For 11 crystals of the Cu3Au type, we calculated the density and lattice parameter a with RPBE in GPAW 26.7.0, and the results are listed in the table. Do not confuse the mean atomic mass with the calculated values. It is taken from the formula.

<table>
<tr><th>crystal</th><th>mean atomic mass (u)</th><th>density (g/cm³)</th><th>a (Å)</th></tr>
<tr><td>Fe3Pt</td><td>91</td><td>11.133</td><td>3.7818</td></tr>
<tr><td>ScPd3</td><td>91</td><td>9.160</td><td>4.0417</td></tr>
<tr><td>VPd3</td><td>93</td><td>10.120</td><td>3.9309</td></tr>
<tr><td>Pd3Sn</td><td>109</td><td>10.759</td><td>4.0736</td></tr>
<tr><td>LaPd3</td><td>115</td><td>9.718</td><td>4.2779</td></tr>
<tr><td>LaIn3</td><td>121</td><td>7.079</td><td>4.8401</td></tr>
<tr><td>HfRh3</td><td>122</td><td>12.849</td><td>3.9783</td></tr>
<tr><td>LaSn3</td><td>124</td><td>7.178</td><td>4.8561</td></tr>
<tr><td>AuPd3</td><td>129</td><td>13.010</td><td>4.0389</td></tr>
<tr><td>LaPb3</td><td>190</td><td>9.926</td><td>5.0295</td></tr>
<tr><td>LaBi3</td><td>191</td><td>9.746</td><td>5.0720</td></tr>
</table>

A larger lattice parameter a usually goes with a higher mean atomic mass in this table. This is a tendency, and it has exceptions. Pd3Sn and HfRh3 run against this: Pd3Sn has the larger lattice parameter a (4.0736 Å against 3.9783 Å), yet its mean atomic mass is lower (109 u against 122 u). Averaged over the 5 crystals that contain lanthanum, the lattice parameter a is 4.8151 Å, compared with 3.9742 Å for the remaining ones.